With LDA in VASP, we calculate the band gaps of 14 crystals that contain gallium and list them below. The calculations start from crystal structures that r2SCAN has already relaxed. Unlike the other columns, the mean atomic mass is not a calculated result but follows from the formula.

| crystal | band gap (eV) | mean atomic mass (u) |
|---|---|---|
| Al2GaInO6 (Cm) | 2.48 | 33 |
| Al3Ga2InP6 (P3m1) | 1.00 | 43 |
| AlGa3InBP6 (P1) | 1.10 | 46 |
| GaInO3 (R32) | 1.67 | 47 |
| AlGa3InP5 (R3m) | 1.07 | 51 |
| LaLuGa2O6 (I-42m) | 3.77 | 55 |
| YGaIn2N4 (Pm) | 0.62 | 56 |
| GaIn3Cd2S8 (C2) | 0.82 | 64 |
| Ga5Pd (I4/mcm) | 0.00 | 76 |
| ZrGa2 (Cmcm) | 0.00 | 77 |
| GaInAu2O4 (C2/m) | 0.00 | 80 |
| GaInAs2 (R3m) | 0.00 | 84 |
| Ga2In2Sb3As (R3m) | 0.00 | 101 |
| Hf3Ga2 (P4/mbm) | 0.00 | 135 |

Crystals with a larger band gap mostly have a lower mean atomic mass. The tendency fails for LaLuGa2O6 against Al3Ga2InP6: the band gap of LaLuGa2O6 is larger (3.77 eV versus 1.00 eV), and still its mean atomic mass is higher (55 u versus 43 u). The mean band gap comes to 1.98 eV for the 4 crystals that contain oxygen, against 0.46 eV for the rest.